**Minimum direct gaps of crystals of three elements: calculated values**

This table holds calculated minimum direct gaps for 9 crystals of three elements. The calculations used PBE and were run in GPAW. Before these calculations, I relaxed the crystal structures with rev-vdW-DF2. I did not calculate the mean atomic mass. It comes directly from the chemical formula.

| crystal | structure | minimum direct gap (eV) | mean atomic mass (u) |
|---|---|---|---|
| ZnGeO2 | Cmc2_1 | 2.1 | 42.5 |
| PbIF | P4/nmm | 1.9 | 117.7 |
| LiSbO2 | P4mm | 1.8 | 40.2 |
| WTeSe | P6_3mc | 1.3 | 130.1 |
| MoTeSe | P-3m1 | 1.2 | 100.8 |
| Ge3SnS4 | Pm | 1.2 | 58.1 |
| NiPS3 | C2/m | 0.8 | 37.2 |
| Bi2TeSe2 | R-3m | 0.5 | 140.7 |
| In2Ge2O5 | P-3m1 | 0.4 | 50.5 |

At the top of the minimum direct gap range is ZnGeO2 with 2.1 eV, and at the bottom is In2Ge2O5 with 0.4 eV. The minimum direct gap does not follow the mean atomic mass in any clear way here.